**Calculated effective electron mass, minimum direct gap and shear modulus of crystals of four elements**

Below, the effective electron mass, minimum direct gap and shear modulus are listed for 13 crystals of four elements. These values were obtained from calculations with LDA in GPAW.

```
crystal     structure  electron mass (mₑ)  minimum direct gap (eV)  shear modulus (GPa)
Cs2NaBiF6       Fm-3m                1.26                     5.17                 21.9
Ba2ZrTiO6       Fm-3m                0.56                     2.36                113.3
KScTi2O6        Fm-3m                0.52                     1.19                109.5
CsRbMgSe2       P-4m2                0.33                     1.73                 10.9
Al3GaSbAs3         Cm                0.28                     1.05                 38.7
Mg2SiSnN4         I-4                0.28                     2.64                 79.9
Li2ZnSnS4       I-42m                0.24                     1.71                 19.6
CaAgTeF        P4/nmm                0.22                     1.37                 29.5
CsPbBr2Cl      P4/mmm                0.17                     1.14                  9.9
BeCd2Te2S       I-4m2                0.13                     0.94                 22.8
AlGaBAs3         P3m1                0.12                     0.32                 52.0
AlGa2SbP2       I-4m2                0.11                     0.55                 42.6
Na2MgZnAs2      P-4m2                0.07                     0.56                 25.2
```

No clear relation between the effective electron mass and the shear modulus can be seen in this table. A mean shear modulus of 14.2 GPa is found for the 3 crystals that contain caesium, compared with 53.3 GPa for the rest. The shear modulus ranges from 9.9 GPa for CsPbBr2Cl to 113.3 GPa for Ba2ZrTiO6.